Calculations with PBE+U in VASP were carried out for 8 crystals that contain iridium. The table lists the resulting net spin moment per atom and formation energy.

```
crystal      structure  net moment per atom (μB)  formation energy (eV/atom)
Sr7FeIr2O12        R32                      0.18                       -2.50
Sr2NiIrO6         I4/m                      0.00                       -2.10
Eu2Al9Ir3         Cmcm                      0.00                       -0.71
LiNiIrO4            P1                      0.00                       -1.37
CaMn3Ir4O12       Im-3                      0.55                       -1.60
Sr2CoIrO6          P-1                      0.00                       -2.12
Ba6Mn5IrO18       P3m1                      0.65                       -2.40
Eu2Al3Ir      P6_3/mmc                      2.40                       -0.52
```

The formation energy did not follow the net spin moment per atom in any evident way. Of the entries, 3 contain strontium. Their mean formation energy was -2.24 eV/atom, against -1.32 eV/atom for the others.